Gap between filled and empty levels and substitution energy of point defects in crystals that contain hydrogen

Using SIESTA 5.4.2 with PBE, we obtained the gap between filled and empty levels and substitution energy of 10 point defects in crystals that contain hydrogen, listed below.

| crystal | crystal structure | defect | gap between filled and empty levels (eV) | substitution energy (eV) |
|---|---|---|---|---|
| Sc2H3F3 | R32 | Cl-doped, cell of 32 atoms | 3.2 | 2.64 |
| CsAlH4 | Pnma | Co-doped, cell of 24 atoms | 2.2 | 0.78 |
| CsHSO4 | P2_1/c | F-doped, cell of 28 atoms | 1.2 | 0.34 |
| InHO2 | Pmn2_1 | P-doped, cell of 32 atoms | 0.6 | 5.51 |
| RbNaH2O2 | Pm | P-doped, +1% biaxial strain in the (001) plane, cell of 36 atoms | 0.4 | 4.33 |
| Zr2HCl | P-4m2 | Hf-doped, cell of 32 atoms | 0.0 | 0.35 |
| NaHF2 | R-3m | Ca-doped, cell of 32 atoms | 0.0 | 0.50 |
| Li2PtH4 | I4/mmm | Cu-doped, cell of 28 atoms | 0.0 | 2.65 |
| Ba3Na2SrLi2H12 | P-4m2 | Mg-doped, cell of 40 atoms | 0.0 | 0.88 |
| NaAgH2O2 | P2_12_12 | Hg-doped, cell of 36 atoms | 0.0 | -0.28 |

We find no clear connection between the gap between filled and empty levels and the substitution energy in this set. The mean gap between filled and empty levels comes to 0.1 eV across the 4 crystals that contain sodium, and to 1.2 eV across the others.